## Table: maximum shift of a host atom and density of states near the Fermi level of point defects in crystals that contain osmium

For 7 point defects in crystals that contain osmium, the maximum shift of a host atom and density of states near the Fermi level were calculated with PBEsol in VASP. The results are given below.

```
crystal    crystal structure                                                      defect  max. shift of a host atom (Å)  DOS within 0.4 eV of the Fermi level (states/eV per atom)
OsMo3                  Pm-3n                                Os vacancy, cell of 31 atoms                          0.044                                                        1.0
Cd3Os4Si3               C2/m  Si vacancy (next to 2 Cd, 5 Os and 5 Si), cell of 29 atoms                          0.345                                                        0.7
OsO2                  rutile                                 O vacancy, cell of 23 atoms                          0.145                                                        0.6
CsOs2O6                Fd-3m                                Cs vacancy, cell of 35 atoms                          0.174                                                        0.6
OsSe2                   Pa-3                                Se vacancy, cell of 23 atoms                          0.213                                                        0.3
OsB2                    Pmmn                            B interstitial, cell of 25 atoms                          0.171                                                        0.2
LaOs4As12               Im-3                                Os vacancy, cell of 33 atoms                          0.052                                                        0.2
```

Despite a similar maximum shift of a host atom of 0.174 Å for the Cs vacancy in CsOs2O6 and 0.171 Å for the B interstitial in OsB2, the two differ in density of states near the Fermi level: 0.6 states/eV per atom against 0.2 states/eV per atom. In this set, the density of states near the Fermi level does not follow the maximum shift of a host atom in any clear way.